### Densities of states near the Fermi level of crystals that contain nitrogen

For 8 crystals that contain nitrogen we calculated the densities of states near the Fermi level with PBE, running Quantum ESPRESSO 7.5, and the results are summarised below. Unlike the other columns, the mean atomic mass comes straight from the formula rather than from the calculations.

| crystal | structure | DOS within 0.2 eV of the Fermi level (states/eV per atom) | mean atomic mass (u) |
|---|---|---|---|
| Ga4As2PN | R3m | 0.077 | 59.2 |
| Ga5AsN4 | I-4m2 | 0.094 | 48.0 |
| Zr3Hf2CN4 | I4mm | 0.310 | 69.9 |
| Al4As3N | Cmmm | 0.348 | 43.3 |
| ZrHf2Ti2N5 | R-3m | 0.396 | 61.4 |
| TaMoN2 | Pmm2 | 0.400 | 76.2 |
| TiTaW2N4 | P3m1 | 0.495 | 81.6 |
| WMoN | Imma | 0.512 | 97.9 |

Of these crystals, WMoN has the highest density of states near the Fermi level, at 0.512 states/eV per atom, whilst Ga4As2PN has the lowest density of states near the Fermi level, at 0.077 states/eV per atom. Crystals with a higher density of states near the Fermi level tend to have a higher mean atomic mass as well.

The tendency does not hold for Al4As3N against Ga4As2PN: the density of states near the Fermi level is higher for Al4As3N (0.348 states/eV per atom against 0.077 states/eV per atom), whereas its mean atomic mass is lower (43.3 u against 59.2 u). Of the crystals listed, 3 contain arsenic. Their mean density of states near the Fermi level is 0.173 states/eV per atom, compared with 0.423 states/eV per atom for the rest.